## Computed distance to the site's neighbours and change in volume per atom across point defects in crystals that contain germanium

We report the distance to the site's neighbours and change in volume per atom of 13 point defects in crystals that contain germanium, calculated at the PET-MAD-S 1.6 level with UPET 0.3.1.

| crystal | crystal structure | defect | mean distance to neighbours (Å) | change in volume (%) |
|---|---|---|---|---|
| Si5Ge2C | Pmm2 | P-doped, cell of 32 atoms | 2.15 | -1.1 |
| Ge2Sn2Te3Se | Cm | 8.33% Br | 3.22 | -0.5 |
| SrGe2 | CdI2 type | La-doped, cell of 27 atoms | 3.13 | -0.4 |
| Ge3Sn | P-4m2 | 8.33% Al | 2.48 | -0.3 |
| Si5Ge7 | Cm | 6.67% P | 2.39 | -0.2 |
| SiGe6 | C2/m | Ga-doped, cell of 28 atoms | 2.42 | -0.1 |
| SiGe2Sn | P-4m2 | 12.5% Ga | 2.48 | 0.4 |
| Pd3Pt3Si2Ge | Amm2 | 16.7% Cd | 2.87 | 0.5 |
| NiPtGe | Pmmn | 12.5% Cu | 2.67 | 0.7 |
| SiGe3Sn2 | P3m1 | Bi-doped, cell of 36 atoms | 2.78 | 1.0 |
| Ti4AlGeC2 | P-6m2 | Sb-doped, cell of 32 atoms | 2.95 | 1.6 |
| SiGeO4 | P-42_1m | Sb-doped, cell of 24 atoms | 1.96 | 3.4 |
| Ni8Si7Ge | Cm | 12.5% Ag | 2.61 | 5.0 |

With 5.0 %, the change in volume per atom of Ni8Si7Ge with 12.5% Ag is the largest in the set. At the other end, P-doped Si5Ge2C has -1.1 %. In this set, change in volume per atom and distance to the site's neighbours appear unrelated.